## Computed formation energy and band gap for a set of crystals that contain oxygen

The table lists 11 crystals that contain oxygen with their formation energy and band gap, calculated with LDA in the unnamed code.

```
crystal     structure  formation energy (eV/atom)  band gap (eV)
SiO2           P6_222                      -3.109            5.5
Sr2HfSnO6        C2/m                      -3.160            4.4
NaLaZr2O6       Fm-3m                      -3.357            2.6
ScAlGaInO6         Cm                      -2.729            2.6
ZrSiGe2O8        Immm                      -2.595            2.5
CsLiTaNbO6        R3m                      -2.754            2.5
YInCdO4           R3m                      -2.242            1.1
NbAsO4           Cmmm                      -2.171            0.2
Na3InO2          Pmmm                      -1.083            0.0
ZrTiV2O8         Imm2                      -3.078            0.0
TiRuPb2O6      P4/mmm                      -1.949            0.0
```

As a rule, the formation energy falls as the band gap rises in this table. ZrSiGe2O8 and ZrTiV2O8 run against this. ZrSiGe2O8 has the larger band gap (2.5 eV against 0.0 eV), but its formation energy, -2.595 eV/atom, is higher than the -3.078 eV/atom of ZrTiV2O8. A further exception is found for SiO2 and NaLaZr2O6: SiO2 has the larger band gap (5.5 eV against 2.6 eV), yet its formation energy is higher than that of NaLaZr2O6 (-3.109 eV/atom against -3.357 eV/atom). The highest formation energy in the table is found for Na3InO2 (-1.083 eV/atom), the lowest for NaLaZr2O6 (-3.357 eV/atom). Averaged over the 3 crystals that contain indium, the formation energy is -2.018 eV/atom. Over the remaining crystals it is -2.772 eV/atom.